This section looks at 8 crystals of space group Immm. For each of them, the density, minimum direct gap and mean nearest-neighbour distance were calculated with r2SCAN, using the unnamed code.

| crystal | density (g/cm³) | minimum direct gap (eV) | mean nearest-neighbour distance (Å) |
|---|---|---|---|
| Lu2YN3 | 9.7 | 0.92 | 2.3739 |
| Th2CeO6 | 9.1 | 2.17 | 2.3851 |
| Hf3SnO8 | 8.7 | 3.41 | 2.0747 |
| HfSn3O8 | 7.5 | 2.49 | 2.0639 |
| Zr4TiO10 | 6.0 | 2.28 | 2.1512 |
| Zr3SnO8 | 5.7 | 3.22 | 2.0812 |
| Ti3SnO8 | 5.0 | 2.21 | 1.9616 |
| ZrTiSi2O8 | 4.6 | 1.76 | 1.8348 |

The mean nearest-neighbour distance ranges from 1.8348 Å for ZrTiSi2O8 up to 2.3851 Å for Th2CeO6. When the crystals are compared, those with a higher density usually also show a larger mean nearest-neighbour distance, though there may be exceptions. An exception is Hf3SnO8: its density is higher than that of Zr4TiO10 (8.7 g/cm³ against 6.0 g/cm³), yet its mean nearest-neighbour distance is smaller (2.0747 Å against 2.1512 Å). Another case that does not fit is the comparison of HfSn3O8 with Zr3SnO8. Here HfSn3O8 reaches a higher density of 7.5 g/cm³, compared with 5.7 g/cm³ for Zr3SnO8, and yet its mean nearest-neighbour distance of 2.0639 Å is smaller than the 2.0812 Å of Zr3SnO8. The series Ti3SnO8 1.9616 Å, Zr3SnO8 2.0812 Å, Hf3SnO8 2.0747 Å changes only one element, which moves down a group of the periodic table. The mean nearest-neighbour distance does not change in a single direction along it.